Below are the elastic constant C11 and elastic constant C44 of 8 crystals that contain molybdenum. All values were calculated with PET-OMat-S, using UPET 0.3.1.

| crystal | structure | C11 (GPa) | C44 (GPa) |
|---|---|---|---|
| LiNbMoO6 | R3 | 115 | 14 |
| Ca2WMoO8 | I-4 | 126 | 26 |
| NbMoSi2 | R-3m | 202 | 98 |
| NbAl10Mo | R-3 | 187 | 98 |
| TiMoCS | P-6m2 | 330 | 105 |
| HfMoCN | P3m1 | 545 | 138 |
| VW2MoSi8 | P4/mmm | 338 | 172 |
| CrWMo2N4 | P-3m1 | 547 | 201 |

The highest elastic constant C11 belongs to CrWMo2N4 (547 GPa), the lowest elastic constant C11 to LiNbMoO6 (115 GPa). Crystals with a higher elastic constant C44 mostly have a higher elastic constant C11 as well. An exception: VW2MoSi8, with a higher elastic constant C44 than HfMoCN (172 GPa against 138 GPa), has an elastic constant C11 of 338 GPa, which is lower than the 545 GPa of HfMoCN.